### Data for crystals that contain nitrogen: minimum direct gap, effective hole mass and effective electron mass

I used CP2K with PBE to calculate the minimum direct gap, effective hole mass and effective electron mass of 9 crystals that contain nitrogen. The table collects the results. For the structures I relied on a prior relaxation with PBEsol. The mean atomic mass in the table is not a calculated result. It follows from the formula.

```
crystal,minimum direct gap (eV),hole mass (mₑ),mean atomic mass (u),electron mass (mₑ)
ScInN2 (R3m),1.39,0.931,47,0.205
Ga2B2PN3 (Amm2),0.70,0.535,29,0.253
ScAl3Ga2N6 (Cm),3.17,1.599,29,0.287
LiPN2 (I-42d),4.67,1.246,16,0.451
Al2GaN3 (I4/mmm),3.49,0.728,28,0.457
Sc3GaInN5 (Cm),1.45,0.498,39,0.463
TiSnN2 (Ima2),1.17,0.418,49,0.502
AlBN2 (P3m1),5.05,0.832,16,0.502
Sc5GaN6 (P-6m2),1.58,0.314,32,0.530
```

As a rule, the minimum direct gap falls as the mean atomic mass rises in this table, though not in every case. One deviation concerns Sc3GaInN5 and Ga2B2PN3: with 39 u against 29 u, Sc3GaInN5 has the higher mean atomic mass, yet its minimum direct gap, 1.45 eV, is larger than the 0.70 eV of Ga2B2PN3. The 3 crystals that contain aluminium have a mean minimum direct gap of 3.90 eV, the others one of 1.83 eV.